The maximum atomic spin moment and gap between filled and empty levels of point defects in crystals that contain selenium compared

The table below lists the maximum atomic spin moment and gap between filled and empty levels of 15 point defects in crystals that contain selenium, all calculated with r2SCAN in the unnamed code. The crystal structures used here had been relaxed beforehand with another method, PBEsol.

```
crystal        crystal structure                                                                defect  max. spin moment of an atom (μB)  gap between filled and empty levels (eV)
Gd4TiSe4O4                  C2/m                                                                25% Cl                             6.855                                      0.47
La2SeO2                    P-3m1                                            Eu-doped, cell of 30 atoms                             6.094                                      0.00
MnBi2Se4                    C2/m                     Mn-on-Bi antisite (6-fold site), cell of 28 atoms                             4.286                                      0.00
ZnCdSeS                     Pmm2  Mn-doped, +0.75% biaxial strain in the (100) plane, cell of 32 atoms                             4.162                                      1.34
ZnCr2Se2O2                    Cm                                            Bi-doped, cell of 28 atoms                             2.573                                      0.11
ZnSe2O5                     Pbcn                                          Se vacancy, cell of 31 atoms                             1.081                                      0.00
InCuSe2                    I-42d                                            Ti-doped, cell of 32 atoms                             0.753                                      0.00
Mg2SeS                      C2/m  P-doped, −2.4% biaxial strain in the (11-20) plane, cell of 36 atoms                             0.346                                      0.34
Cs2NbCuSe4                  Fddd                                                                25% Zn                             0.311                                      0.27
Al2SeS                         –                                     Bi-doped, sheet, cell of 32 atoms                             0.218                                      0.74
Ga2CdSe4                     I-4   Cd vacancy, +3% biaxial strain in the (001) plane, cell of 34 atoms                             0.205                                      0.00
In2SeS2                       Cc                                                                25% Cl                             0.205                                      0.00
In2SeS                         –                                     Sb-doped, sheet, cell of 32 atoms                             0.201                                      0.46
Cd3Hg3Te3Se2S                 Cm                     Te-on-Hg antisite (site 2 of 2), cell of 36 atoms                             0.000                                      0.14
Zn6Se5S                     P3m1                                     Zn interstitial, cell of 49 atoms                             0.000                                      0.07
```

No clear connection between the gap between filled and empty levels and the maximum atomic spin moment can be read from these values. For the 4 crystals that contain oxygen, the maximum atomic spin moment averages 4.151 μB, whereas the remaining crystals have a mean of 0.972 μB.